I used GPAW 26.7.0 with SCAN to calculate the band gap, density and mean nearest-neighbour distance of 11 crystals that contain lithium, and the table lists the results.

| crystal | band gap (eV) | density (g/cm³) | mean nearest-neighbour distance (Å) |
|---|---|---|---|
| Li2O (antifluorite) | 5.68 | 2.03 | 1.996 |
| LiNbN2 (R-3m) | 1.28 | 5.12 | 2.137 |
| Li2Al2TeSe3 (C2) | 3.11 | 3.63 | 2.463 |
| LiGaS2 (R-3m) | 1.60 | 3.55 | 2.505 |
| LiIr (WC type) | 0.00 | 12.81 | 2.614 |
| LiAlTe2 (I-42d) | 2.71 | 4.00 | 2.660 |
| Li2PdSb (F-43m) | 0.00 | 6.45 | 2.725 |
| LiTlGe (half-Heusler) | 0.00 | 7.22 | 2.768 |
| LiSc2Pt (Heusler) | 0.00 | 6.86 | 2.842 |
| LiY2Pt (Heusler) | 0.00 | 7.34 | 3.033 |
| KLi (CsCl type) | 0.00 | 0.83 | 3.906 |

The table shows a general trend of smaller mean nearest-neighbour distances in crystals with larger band gaps. The tendency does not hold for LiAlTe2 and LiNbN2. The band gap is 2.71 eV for LiAlTe2 and 1.28 eV for LiNbN2, so it is larger for LiAlTe2, whereas the mean nearest-neighbour distance of LiAlTe2 (2.660 Å) is larger than that of LiNbN2 (2.137 Å).